We calculated the density and mean nearest-neighbour distance of 10 crystals of three elements with PBE+D4+U, using VASP 6.6.1. The values are collected below. Mean atomic masses come directly from the formulas, not from the calculations.

| crystal | structure | density (g/cm³) | mean nearest-neighbour distance (Å) | mean atomic mass (u) |
|---|---|---|---|---|
| BaSrSi4 | P-3m1 | 3.92 | 2.6794 | 56.22 |
| BaEuSi4 | P-3m1 | 4.83 | 2.6546 | 66.94 |
| Cd3SeS2 | I-4m2 | 5.06 | 2.5603 | 80.05 |
| Mg3SeS2 | I-4m2 | 2.54 | 2.4652 | 36.00 |
| Zn3SeS2 | I-4m2 | 4.78 | 2.3225 | 56.54 |
| AuBiO2 | P4mm | 11.81 | 2.3105 | 109.49 |
| AgBiO2 | P4mm | 9.64 | 2.2922 | 87.21 |
| HgBiO2 | P4mm | 10.26 | 2.2920 | 110.39 |
| InBiO2 | P4mm | 8.19 | 2.2741 | 88.95 |
| CuBiO2 | P4mm | 9.04 | 2.1157 | 76.13 |

Across the table the density ranges from 2.54 g/cm³ for Mg3SeS2 to 11.81 g/cm³ for AuBiO2. Sorting by density roughly sorts by mean atomic mass too: a higher density mostly goes with a higher mean atomic mass. An exception appears with AuBiO2, whose density of 11.81 g/cm³ exceeds that of HgBiO2 (10.26 g/cm³). Its mean atomic mass, 109.49 u, is nevertheless lower than that of HgBiO2, 110.39 u. HgBiO2 has the heavier atoms but still the lower density. The reason is its volume per atom of 17.9 Å³, against 15.4 Å³ for AuBiO2. Density is mass over volume, and here the volume difference dominates. The 5 crystals that contain oxygen have a mean density of 9.79 g/cm³, the others one of 4.23 g/cm³.